# Calculated density of states near the Fermi level and work function for films with (11-20) faces

Below are the density of states near the Fermi level and work function of 18 films with (11-20) faces. None of these values is measured: each was calculated with LDA, using SIESTA 5.4.2. Structural relaxation was done beforehand, with PBEsol.

| crystal | crystal structure | film | DOS within 0.2 eV of the Fermi level (states/eV per atom) | work function (eV) |
|---|---|---|---|---|
| AlCu(11-20) | R-3m | 9.6 Å | 0.383 | 4.29 |
| LiTiO2(11-20) | R-3m | 4.3 Å | 0.180 | 3.06 |
| NiPt(11-20) | R-3m | 9.4 Å | 1.688 | 4.89 |
| Cu4Ag3Pt(11-20) | R3m | 5.4 Å | 0.357 | 4.62 |
| SrAlGa(11-20) | P-6m2 | 4.4 Å | 0.571 | 2.80 |
| ZrMoN2(11-20) | P-6m2 | 4.4 Å | 0.742 | 3.46 |
| Zr2Hf2CN3(11-20) | P-3m1 | 7.9 Å | 0.554 | 3.26 |
| CoAg(11-20) | WC type | 8.0 Å | 1.091 | 4.31 |
| MgBi(11-20) | WC type | 5.5 Å | 0.462 | 2.92 |
| ZrTiC2(11-20) | R-3m | 8.0 Å | 0.434 | 3.61 |
| VMoN2(11-20) | P-6m2 | 7.1 Å | 0.612 | 4.34 |
| GaInP2(11-20) | R-3m | 7.5 Å | 0.347 | 4.97 |
| PtTeS(11-20) | P3m1 | 9.6 Å | 0.433 | 5.24 |
| CoPtO2(11-20) | R-3m | 7.0 Å | 0.634 | 4.78 |
| Ti2CN(11-20) | R-3m | 4.5 Å | 0.427 | 3.92 |
| NiPdSi(11-20) | P3m1 | 4.0 Å | 0.843 | 4.69 |
| IrRu(11-20) | WC type | 9.5 Å | 1.377 | 4.70 |
| ZnCoSO(11-20) | P3m1 | 3.4 Å | 0.989 | 4.97 |

The density of states near the Fermi level ranges from 0.180 states/eV per atom for LiTiO2(11-20) to 1.688 states/eV per atom for NiPt(11-20). The density of states near the Fermi level and the work function do not appear to be related in any clear way for these crystals. The 3 crystals that contain titanium have a mean density of states near the Fermi level of 0.347 states/eV per atom, compared with 0.739 states/eV per atom for the others. PtTeS(11-20) and Ti2CN(11-20) have nearly the same density of states near the Fermi level (0.433 states/eV per atom and 0.427 states/eV per atom), but clearly different values of work function: 5.24 eV and 3.92 eV.